# Computed volume per atom and net spin moment per atom of selected crystals that contain cobalt

This table collects calculated volume per atom and net spin moment per atom for 8 crystals that contain cobalt. All values come from PBE+U calculations carried out in VASP 6.6.1.

| crystal | volume per atom (Å³) | net moment per atom (μB) |
|---|---|---|
| NaV2CoO6 (C2/m) | 12.7 | 0.200 |
| InFeCoO4 (Imma) | 12.1 | 0.286 |
| Sr2Mg2CoF10 (C2/m) | 12.9 | 0.000 |
| LaEuCo2Ge4 (Immm) | 19.1 | 0.848 |
| CoAgF4 (P2_13) | 15.8 | 0.667 |
| CoIrPb3O6 (R-3c) | 14.9 | 0.000 |
| CoNi2SbO6 (R3) | 10.3 | 0.000 |
| CaCo2F8 (I4/mmm) | 20.6 | 0.000 |

Sorting the crystals by net spin moment per atom leaves the volume per atom without any clear pattern.